The table lists distance to the site's neighbours, maximum atomic spin moment and change in volume per atom for 11 point defects in crystals that contain selenium, calculated with PBEsol in GPAW.

| crystal | crystal structure | defect | mean distance to neighbours (Å) | max. spin moment of an atom (μB) | change in volume (%) |
|---|---|---|---|---|---|
| Zn2SeS | P-4m2 | 12.5% Mn | 2.4137 | 4.058 | 0.90 |
| InCuSe2 | I-42d | 25% Ti | 2.4695 | 0.637 | −2.08 |
| ZnHgSiSe4 | I-4 | Bi-doped, cell of 35 atoms | 2.7311 | 0.089 | 2.59 |
| Ga2HgSe4 | I-4 | Sn-doped, cell of 35 atoms | 2.7063 | 0.124 | 1.23 |
| ZnSe2 | Pa-3 | I-doped, cell of 24 atoms | 2.7918 | 0.242 | 2.57 |
| CdSe2 | Pa-3 | I-doped, cell of 24 atoms | 2.9232 | 0.256 | 2.24 |
| Al2GaInSe6 | P1 | 16.7% Ti | 2.4493 | 0.636 | 0.60 |
| VCu3Se4 | P-43m | Co-doped, cell of 32 atoms | 2.3125 | 1.481 | −0.62 |
| K2Se3 | Cc | Sb-doped, cell of 30 atoms | 2.5801 | 0.191 | 1.68 |
| CrCuSe2 | R3m | 14.3% Co | 2.3723 | 2.794 | −0.38 |
| NaInSe2 | R-3m | P-doped, cell of 28 atoms | 2.8157 | 0.105 | −0.49 |

The maximum atomic spin moment and the distance to the site's neighbours tend to move in opposite directions: a larger maximum atomic spin moment mostly comes with a smaller distance to the site's neighbours. I-doped CdSe2 does not fit this trend. Its maximum atomic spin moment is larger than that of Bi-doped ZnHgSiSe4 (0.256 μB against 0.089 μB), yet its distance to the site's neighbours is larger (2.9232 Å against 2.7311 Å). Of all crystals here, Zn2SeS with 12.5% Mn has the largest maximum atomic spin moment and Bi-doped ZnHgSiSe4 the smallest.